The band gap, electron affinity and ionisation energy given here for 7 films that contain thallium are results of PBE calculations carried out with GPAW. The calculations were based on structures previously relaxed with PBEsol.

```
crystal         crystal structure    film  band gap (eV)  electron affinity (eV)  ionisation energy (eV)
NaTlF2(11-20)                R-3m   7.0 Å          3.108                   2.215                     5.3
GaTlAsP(11-20)               P3m1   4.1 Å          1.677                   3.739                     5.4
KTlBr2(11-20)               P-3m1   4.5 Å          3.401                   2.028                     5.4
GaTlTe2(101)               I4/mcm  10.5 Å          0.514                   4.111                     4.6
InTlSe2(101)               I4/mcm   5.2 Å          1.431                   3.216                     4.6
In2TlP3(11-20)               P3m1   6.3 Å          0.672                   4.384                     5.1
ScTlSe2(11-20)               R-3m   3.9 Å          1.980                   3.486                     5.5
```

- A tendency is seen for the band gap to be smaller in crystals whose electron affinity is larger.
- GaTlAsP(11-20) does not follow this tendency. Compared with InTlSe2(101), it has the larger electron affinity (3.739 eV against 3.216 eV), but the larger band gap (1.677 eV against 1.431 eV).
- A band gap of 3.401 eV is calculated for KTlBr2(11-20), the largest value in the table. The smallest, 0.514 eV, belongs to GaTlTe2(101).